**Crystals that contain lanthanum and their band gaps**

The table below holds 17 crystals that contain lanthanum. Its columns give the band gaps. The values come from calculations with PBE in Quantum ESPRESSO 7.5. These calculations use structures that were relaxed with r2SCAN. Mean atomic mass needs no calculation of the crystal. The formula fixes it.

| crystal | structure | band gap (eV) | mean atomic mass (u) |
|---|---|---|---|
| LaY5Al2O12 | Cm | 4.4 | 41.5 |
| NaLaO2 | R-3m | 4.1 | 48.5 |
| LaTaO4 | P2/c | 4.0 | 64.0 |
| LaHO2 | P2_1/m | 4.0 | 43.0 |
| NaLaZr2O6 | Imm2 | 3.8 | 44.0 |
| LaAgO2 | R-3m | 3.0 | 69.7 |
| NaLaZr2O6 | Fm-3m | 2.7 | 44.0 |
| LaAl2Bi5O12 | Cm | 2.6 | 71.5 |
| LaCuO2 | R-3m | 2.5 | 58.6 |
| LaCuS2 | R-3m | 2.2 | 66.6 |
| KLaSn2O6 | P4/mmm | 1.6 | 51.1 |
| La2C3 | I-43d | 0.0 | 62.8 |
| SrLaAuSi3 | Amm2 | 0.0 | 84.6 |
| BaLaAuSi3 | Amm2 | 0.0 | 92.9 |
| LaPd2Ge2 | I4/mmm | 0.0 | 99.4 |
| La3Si2 | P4/mbm | 0.0 | 94.6 |
| LaGe | Pnma | 0.0 | 105.8 |

LaTaO4 and La2C3 are a useful pair. They share nearly the same mean atomic mass (64.0 u and 62.8 u). Yet their band gap is clearly different (4.0 eV and 0.0 eV). Look at the mean atomic mass and the band gap side by side. Where the mean atomic mass is higher, the band gap is mostly smaller. An exception appears with LaAgO2 and KLaSn2O6. Of the two, LaAgO2 has the higher mean atomic mass: 69.7 u versus 51.1 u. Its band gap, however, is larger: 3.0 eV versus 1.6 eV. Consider the 10 crystals that contain oxygen. Their band gap averages 3.3 eV. For all other crystals, the average is 0.3 eV.